# Crystals of two elements and their formation energy and mean nearest-neighbour distance

Below you'll find 10 crystals of two elements with their formation energy and mean nearest-neighbour distance. These are calculated values. The method was PET-OMat-S, run in UPET 0.3.1.

| crystal | formation energy (eV/atom) | mean nearest-neighbour distance (Å) |
|---|---|---|
| TlH3 (ReO3 type) | 0.5358 | 1.965 |
| LuHf (WC type) | 0.0902 | 3.255 |
| KP2 (cubic Laves) | 0.0459 | 2.939 |
| Mn2Fe3 (Immm) | 0.0289 | 2.484 |
| NbGa12 (Im-3) | −0.0473 | 2.827 |
| LuPb2 (I4/mmm) | −0.1408 | 3.317 |
| LaSi2 (I4/mmm) | −0.2438 | 2.484 |
| BaTl2 (P6/mmm) | −0.3661 | 3.374 |
| ZnS (R3m) | −0.8193 | 2.359 |
| BN (zinc blende) | −1.2731 | 1.568 |

I see no clear relation between mean nearest-neighbour distance and formation energy in this table. The formation energy ranges from −1.2731 eV/atom for BN to 0.5358 eV/atom for TlH3.